# Computed density of states near the Fermi level, change in volume per atom and distance to the site's neighbours for point defects in crystals that contain lanthanum

Below, 12 point defects in crystals that contain lanthanum with their density of states near the Fermi level, change in volume per atom and distance to the site's neighbours, each value calculated at the PBEsol level in VASP 6.6.1.

| crystal | crystal structure | defect | DOS within 0.4 eV of the Fermi level (states/eV per atom) | change in volume (%) | mean distance to neighbours (Å) |
|---|---|---|---|---|---|
| LaFeNi4 | P-6m2 | 4.17% Co | 1.1 | -0.035 | 2.42 |
| LaAu | Cmcm | Y-doped, cell of 24 atoms | 0.8 | -1.121 | 3.09 |
| La2AuPt | Amm2 | 12.5% Sr | 0.7 | 0.634 | 3.20 |
| La3InC | Pm-3m | 12.5% S | 0.7 | 2.389 | 2.76 |
| SrLaCuO4 | I4mm | 25% N | 0.5 | 0.311 | 2.15 |
| La3Al11 | Immm | 11.1% Hf | 0.4 | -1.907 | 3.34 |
| LaFe2BiO6 | R3 | 25% Ti | 0.4 | 3.843 | 1.96 |
| LaMg4Si3 | P4/mmm | Bi-doped, cell of 32 atoms | 0.3 | 2.707 | 2.91 |
| LaC2 | I4/mmm | B-doped, cell of 24 atoms | 0.3 | 1.200 | 1.41 |
| CsLaSi4 | C222_1 | 25% K | 0.3 | -1.453 | 3.67 |
| KLaTa2O6 | P4/mmm | P-doped, cell of 30 atoms | 0.3 | 4.208 | 2.25 |
| LaAuSn | P6_3mc | 16.7% Li, +1.2% biaxial strain in the (0001) plane | 0.2 | -0.045 | 3.05 |

In most cases, the crystal with the larger distance to the site's neighbours has the smaller change in volume per atom. The tendency breaks for Bi-doped LaMg4Si3 and SrLaCuO4 with 25% N. Although the distance to the site's neighbours of Bi-doped LaMg4Si3 (2.91 Å) is larger than that of SrLaCuO4 with 25% N (2.15 Å), the change in volume per atom of Bi-doped LaMg4Si3 (2.707 %) is larger than that of SrLaCuO4 with 25% N (0.311 %).